### Calculated density and volume per atom: crystals that contain carbon

The table below collects the density and volume per atom for 9 crystals that contain carbon, computed with MACE-MPA-0 in MACE.

| crystal | structure | density (g/cm³) | volume per atom (Å³) |
|---|---|---|---|
| TaWCN | Cm | 15.28 | 10.62 |
| HfWC2 | R-3m | 14.28 | 11.23 |
| Ta6NbC7 | Immm | 13.36 | 11.21 |
| Hf3TiCN3 | P4mm | 11.62 | 11.38 |
| Zr4Hf4SiCN6 | P2/m | 9.73 | 12.83 |
| TiNb4CN4 | P3m1 | 7.45 | 10.86 |
| Nb2SiC | P4/mmm | 6.71 | 13.98 |
| Ba2CdOsC6 | Fm-3m | 6.42 | 16.81 |
| Ge13C3 | Cm | 5.52 | 18.44 |

Broadly, crystals with a larger volume per atom have a lower density, though not every pair follows this. Take HfWC2 and TiNb4CN4, though. The volume per atom of HfWC2 is larger, 11.23 Å³ to 10.86 Å³, but its density, at 14.28 g/cm³, is higher than the 7.45 g/cm³ of TiNb4CN4. Even with the larger volume per atom, HfWC2 comes out denser than TiNb4CN4. Its atoms are heavier on average (96.59 u against 48.75 u), and with density being mean atomic mass over volume per atom, that is what does it. Nothing in the table has a volume per atom above that of Ge13C3, 18.44 Å³, or below that of TaWCN, 10.62 Å³.